This entry collects calculated values of the change in volume per atom and distance to the site's neighbours for 9 point defects in crystals that contain niobium. All calculations were carried out in GPAW 26.7.0 at the PBEsol level.

| crystal | crystal structure | defect | change in volume (%) | mean distance to neighbours (Å) |
|---|---|---|---|---|
| Ta5NbC6 | P2/m | 8.33% P | 3.88 | 2.4223 |
| Nb4SiC3 | P6_3/mmc | 25% Sb | 1.78 | 2.9283 |
| TaNbC | P3m1 | 11.1% Pb | 1.50 | 2.4979 |
| Ti2NbAl3 | P-3m1 | Sn-doped, cell of 36 atoms | 0.98 | 2.8941 |
| NbMo | CsCl type | 6.25% Hf | 0.48 | 2.8014 |
| NbCu3Se4 | P-43m | Hf-doped, cell of 32 atoms | 0.31 | 2.5220 |
| HfTaNb2C4 | Cmmm | 25% O | 0.11 | 2.3312 |
| Ti2NbAl12Mo | Pmmm | Ga-doped, cell of 32 atoms | −0.03 | 2.7982 |
| NbS | WC type | 25% Ta | −0.10 | 2.4956 |

The largest distance to the site's neighbours in the table belongs to Nb4SiC3 with 25% Sb (2.9283 Å), the smallest to HfTaNb2C4 with 25% O (2.3312 Å). The change in volume per atom does not appear to follow the distance to the site's neighbours in any systematic way for the crystals listed here.

The distance to the site's neighbours hardly distinguishes TaNbC with 11.1% Pb (2.4979 Å) from NbS with 25% Ta (2.4956 Å), whereas the change in volume per atom does, being 1.50 % for the former and −0.10 % for the latter. Of the crystals listed, 3 contain tantalum. Their distance to the site's neighbours averages 2.4171 Å, while the remaining crystals average 2.7399 Å.